Density, volume per atom and minimum direct gap of crystals of three elements

What follows is a table of density, volume per atom and minimum direct gap for 6 crystals of three elements, computed with vdW-DF-cx in SIESTA. Unlike the other columns, the mean atomic mass is simply worked out from the formula and is not a computed result.

```
crystal            mean atomic mass (u)  density (g/cm³)  volume per atom (Å³)  minimum direct gap (eV)
In2CdO4 (spinel)                   58.0             6.77                 14.24                      1.0
Ga3P2N (Cmc2_1)                    47.5             4.57                 17.27                      1.5
MgPbS2 (R3m)                       73.9             4.28                 28.67                      1.7
NaLi2Sb (Heusler)                  39.7             3.25                 20.24                      1.6
LiAgCl2 (R3m)                      46.4             3.23                 23.89                      2.5
NaLi2P (Heusler)                   17.0             1.80                 15.68                      2.2
```

As a rough guide, the crystals whose density is higher are mostly the ones whose minimum direct gap is smaller. The tendency does not hold for MgPbS2 and NaLi2Sb. Although MgPbS2 has a higher density (4.28 g/cm³ against 3.25 g/cm³), its minimum direct gap (1.7 eV) is larger than that of NaLi2Sb (1.6 eV). Averaged over the 3 crystals that contain lithium, the minimum direct gap is 2.1 eV. For the remaining crystals the mean is 1.4 eV.